For 17 crystals of space group I-4m2, the densities of states near the Fermi level were calculated with PBEsol in GPAW 26.7.0 and are given in the table. Structure relaxation had been done separately with PBE. The mean atomic mass column is derived from the formula, not from the calculations.

| crystal | mean atomic mass (u) | DOS within 0.2 eV of the Fermi level (states/eV per atom) |
|---|---|---|
| Li2FeNiO4 | 24.05 | 0.53 |
| ScGaGeS4 | 45.08 | 0.19 |
| CdCu2O3 | 47.92 | 1.00 |
| AlNiCu | 49.74 | 0.56 |
| TiFePdSi2 | 53.26 | 0.67 |
| FeCoNi2 | 58.04 | 1.07 |
| NbNiRuSi2 | 61.77 | 0.57 |
| CeFeCoP2 | 63.37 | 1.27 |
| YCoIrSi2 | 79.25 | 0.44 |
| CsFeNiAs2 | 79.46 | 0.52 |
| LaFePtSi2 | 89.20 | 0.58 |
| CeCuAgGe2 | 91.36 | 1.46 |
| BaNiCuSb2 | 100.62 | 0.43 |
| SiPb | 117.64 | 0.49 |
| GePb3C2 | 119.71 | 0.25 |
| GaPb | 138.46 | 0.60 |
| SnBi | 163.84 | 0.54 |

The density of states near the Fermi level ranges from 0.19 states/eV per atom for ScGaGeS4 to 1.46 states/eV per atom for CeCuAgGe2. Within this table, the density of states near the Fermi level cannot be read from the mean atomic mass. For the 3 crystals that contain cobalt, the mean density of states near the Fermi level is 0.93 states/eV per atom, against 0.60 states/eV per atom for the rest.